The table lists volume per atom and density for 10 crystals of space group R-3m, calculated with PBE in the unnamed code. Mean atomic mass is taken from the formula alone.

```
crystal	volume per atom (Å³)	mean atomic mass (u)	density (g/cm³)
WCl	21.85	110	8.3
GeSe5	25.32	78	5.1
I	41.54	127	5.1
GaInTe3	37.96	113	5.0
Mg5Te2	25.69	54	3.5
ScAl3	17.98	31	2.9
CaC6	10.52	16	2.5
Al2H3	9.04	11	2.1
Rb2H3	32.86	35	1.8
BeC3	12.42	11	1.5
```

A higher density generally goes with a higher mean atomic mass here, though not in every case. One exception: the density of CaC6 is higher than that of Rb2H3, 2.5 g/cm³ against 1.8 g/cm³, yet its mean atomic mass, 16 u, is lower than 35 u. Although its atoms are heavier, Rb2H3 is less dense than CaC6. The reason is its larger volume per atom, 32.86 Å³ against 10.52 Å³. The density of WCl, 8.3 g/cm³, is the highest in the table. That of BeC3, 1.5 g/cm³, is the lowest. Compared with measurement, PBE usually gives slightly larger volumes and so slightly lower densities.